Films with (110) faces: minimum direct gap, surface energy, mean nearest-neighbour distance and ionisation energy

For 17 films with (110) faces, minimum direct gap, surface energy, mean nearest-neighbour distance and ionisation energy were computed at the HSE06 level using the unnamed code and are summarized in the table.

| crystal | crystal structure | film | minimum direct gap (eV) | surface energy (J/m²) | mean nearest-neighbour distance (Å) | ionisation energy (eV) |
|---|---|---|---|---|---|---|
| ZrO2(110) | P2_1/c | 7.3 Å | 5.42 | 1.29 | 2.014 | 7.04 |
| Ba3ZnN2O(110) | P4/mmm | 5.7 Å | 1.45 | 0.29 | 2.232 | 2.56 |
| Cs4TlCl5(110) | I4 | 15.1 Å | 5.17 | 0.15 | 3.304 | 5.67 |
| MgZnTe2(110) | I-42d | 11.1 Å | 2.94 | 0.31 | 2.659 | 6.02 |
| Sr2ZnAsP(110) | Cmc2_1 | 8.2 Å | 1.64 | 0.84 | 2.594 | 3.34 |
| YTaO4(110) | C2/c | 4.7 Å | 5.80 | 1.04 | 1.928 | 7.36 |
| NbBiO4(110) | Cmc2_1 | 11.3 Å | 3.96 | 0.43 | 1.966 | 7.32 |
| Pb7Se2S5(110) | C2/m | 8.2 Å | 1.76 | 0.31 | 2.734 | 5.08 |
| HfO2(110) | P2_1/c | 3.6 Å | 5.55 | 1.19 | 1.980 | 7.53 |
| MgHgTe2(110) | I-42d | 11.4 Å | 2.08 | 0.23 | 2.770 | 5.82 |
| Mg2SbN3(110) | Cmc2_1 | 15.4 Å | 2.44 | 1.76 | 1.982 | 6.16 |
| AlWO4(110) | C2/m | 4.8 Å | 2.17 | 1.35 | 1.823 | 5.66 |
| SnO2(110) | Pbcn | 11.0 Å | 2.90 | 1.38 | 2.008 | 8.31 |
| AuSbTe(110) | C2/c | 12.6 Å | 0.76 | 0.17 | 2.696 | 4.99 |
| CdSn4Se5(110) | I4/m | 13.2 Å | 1.17 | 0.14 | 2.723 | 4.49 |
| SrGeF6(110) | Fm-3m | 5.9 Å | 7.55 | 0.49 | 1.860 | 10.12 |
| Sr2SnO4(110) | Cmce | 7.8 Å | 4.03 | 1.09 | 2.101 | 5.88 |

The data show a general trend of minimum direct gap rising with ionisation energy. Compared with Cs4TlCl5(110), Mg2SbN3(110) has a higher ionisation energy (6.16 eV against 5.67 eV), while its minimum direct gap is smaller (2.44 eV against 5.17 eV). The 3 crystals that contain zinc have a mean ionisation energy of 3.97 eV, against 6.53 eV for the remainder.